Below are 10 crystals that contain indium with their minimum direct gap and effective electron mass. The values come from calculations with optB88-vdW, run in VASP. Before these calculations, all crystal structures had been relaxed with PBEsol. The mean atomic mass is fixed by the formula. It is not an output of the calculations.

| crystal | mean atomic mass (u) | minimum direct gap (eV) | electron mass (mₑ) |
|---|---|---|---|
| Al5In3Sb8 (Cm) | 91 | 0.7 | 0.050 |
| AlIn3P4 (P-43m) | 62 | 1.2 | 0.102 |
| AlGa2InO6 (R3) | 38 | 3.0 | 0.257 |
| In2Te5 (I4/m) | 124 | 0.8 | 0.305 |
| NaInPI (R3m) | 74 | 1.2 | 0.369 |
| ScInO3 (R3c) | 42 | 2.9 | 0.408 |
| LiInPI (R3m) | 70 | 1.0 | 0.418 |
| Ga2InBiO6 (R3) | 56 | 2.6 | 0.429 |
| ScInN2 (C2/m) | 47 | 1.5 | 0.468 |
| InF3 (R-3c) | 43 | 4.4 | 0.496 |

- At 4.4 eV, the minimum direct gap of InF3 is the largest here. The minimum direct gap of Al5In3Sb8, 0.7 eV, is the smallest.
- In general, the higher the mean atomic mass, the smaller the minimum direct gap.
- This does not hold for In2Te5 and Al5In3Sb8. In2Te5 has the higher mean atomic mass of the two, 124 u against 91 u. Its minimum direct gap of 0.8 eV is larger than the 0.7 eV of Al5In3Sb8.